### Point defects in crystals that contain germanium: maximum shift of a host atom and outward shift of the neighbours

Using GPAW at the r2SCAN level, the maximum shift of a host atom and outward shift of the neighbours were obtained for 14 point defects in crystals that contain germanium. They are listed below.

| crystal | crystal structure | defect | max. shift of a host atom (Å) | mean outward shift of neighbours (Å) |
|---|---|---|---|---|
| Si9Ge | Cm | Si vacancy (site 6 of 9), cell of 29 atoms | 2.098 | -0.576 |
| GeTe | R3m | Te vacancy, cell of 31 atoms | 0.800 | -0.255 |
| Si6GeC5 | Pmm2 | C-on-Si antisite (site 2 of 4), cell of 48 atoms | 0.410 | -0.242 |
| Si3Ge3Sn2 | Pm | Sn vacancy (site 1 of 2), cell of 31 atoms | 1.178 | -0.479 |
| GeSb2Te2Se2 | – | Sb-on-Ge antisite, sheet, cell of 28 atoms | 0.131 | 0.128 |
| SiGe3 | P3m1 | Ge vacancy (site 6 of 6), cell of 31 atoms | 0.156 | -0.142 |
| SiGe2 | Pmn2_1 | Si vacancy (site 1 of 2), cell of 23 atoms | 0.357 | -0.203 |
| Li2AuGe | F-43m | Au vacancy, cell of 31 atoms | 0.234 | -0.107 |
| Ge4Te3S | Pm | Ge-on-Te antisite (site 3 of 3), cell of 32 atoms | 0.593 | -0.263 |
| Si3Ge3N8 | C2 | N vacancy (site 4 of 4), cell of 27 atoms | 0.115 | -0.047 |
| Si7Ge | I-42m | Ge vacancy, cell of 31 atoms | 0.076 | -0.034 |
| SiGe | Cm | Si vacancy (site 4 of 5), cell of 29 atoms | 0.361 | -0.229 |
| Si3Ge5 | P3m1 | Ge vacancy (site 1 of 5), cell of 31 atoms | 2.120 | -0.620 |
| LiPd2Ge | Heusler | Li vacancy, cell of 31 atoms | 0.046 | -0.046 |

The extremes of outward shift of the neighbours are the Sb-on-Ge antisite in GeSb2Te2Se2 with 0.128 Å and the Ge vacancy in Si3Ge5 with -0.620 Å. The outward shift of the neighbours tends to fall as the maximum shift of a host atom rises. Compare the Sb-on-Ge antisite in GeSb2Te2Se2 with the Li vacancy in LiPd2Ge: the maximum shift of a host atom is 0.131 Å and 0.046 Å respectively, so the Sb-on-Ge antisite in GeSb2Te2Se2 has the larger maximum shift of a host atom, yet its outward shift of the neighbours is larger (0.128 Å against -0.046 Å).